# Calculated mean nearest-neighbour distance, c-axis Drude plasma energy and c-axis product of resistivity and mean free path of crystals of space group P4/mmm

The following values of mean nearest-neighbour distance, c-axis Drude plasma energy and c-axis product of resistivity and mean free path were computed for 8 crystals of space group P4/mmm. All calculations were performed with PBE in SIESTA.

```
crystal  mean nearest-neighbour distance (Å)  c-axis Drude plasma energy (eV)  c-axis product of resistivity and mean free path (×10⁻¹⁶ Ω m²)
RhIr                                   2.721                             9.46                                                           3.874
PdRh                                   2.743                             7.34                                                           4.034
PdPt                                   2.788                             7.10                                                           4.457
NiTc                                   2.571                             6.42                                                           4.949
AlIn                                   3.125                            12.45                                                           5.233
CoTc                                   2.579                             6.19                                                           5.753
NbIr                                   2.814                             7.56                                                           6.293
AgAu                                   2.928                             8.25                                                          10.258
```

Of the crystals listed, AlIn has the largest mean nearest-neighbour distance (3.125 Å), while NiTc has the smallest mean nearest-neighbour distance (2.571 Å). On the whole, a larger mean nearest-neighbour distance is accompanied by a higher c-axis Drude plasma energy, though some exceptions occur. An exception to this is found in PdPt and RhIr. The mean nearest-neighbour distance of PdPt is larger (2.788 Å against 2.721 Å), yet its c-axis Drude plasma energy is lower, at 7.10 eV compared with 9.46 eV.